Listed below are the Poisson's ratio, formation energy and minimum optical phonon frequency of 9 crystals of three elements, as calculated in UPET 0.3.1 with PET-MAD-S 1.6.

| crystal | structure | Poisson's ratio | formation energy (eV/atom) | min. optical phonon at Γ (cm⁻¹) |
|---|---|---|---|---|
| SnPb2C3 | Imm2 | 0.23 | 1.1971 | 78.36 |
| Si6SnC7 | R3m | 0.19 | -0.0933 | 84.23 |
| TiNbSi4 | P2_1/m | 0.23 | -0.5083 | 148.52 |
| Pb5Te4Se | C2/m | 0.28 | -0.5512 | 28.12 |
| Cd6Te5Se | Cm | 0.35 | -0.6076 | 27.77 |
| Al4As3P | Pmm2 | 0.25 | -0.6424 | 89.51 |
| Al5As2P3 | R3m | 0.25 | -0.6819 | 61.62 |
| Sr2ZnP2 | I4/mmm | 0.31 | -1.0556 | 58.36 |
| Zr2Hf3N5 | R-3m | 0.25 | -1.9393 | 81.09 |

Among these crystals, the Poisson's ratio is highest for Cd6Te5Se (0.35) and lowest for Si6SnC7 (0.19). The minimum optical phonon frequency and the Poisson's ratio tend to move in opposite directions: crystals with a higher minimum optical phonon frequency mostly show a lower Poisson's ratio. The tendency does not hold for Al4As3P and SnPb2C3. The minimum optical phonon frequency is 89.51 cm⁻¹ for Al4As3P and 78.36 cm⁻¹ for SnPb2C3, but the Poisson's ratio of Al4As3P, 0.25, is higher than the 0.23 of SnPb2C3. A similar minimum optical phonon frequency, 28.12 cm⁻¹ for Pb5Te4Se and 27.77 cm⁻¹ for Cd6Te5Se, does not imply a similar Poisson's ratio: the values are 0.28 and 0.35.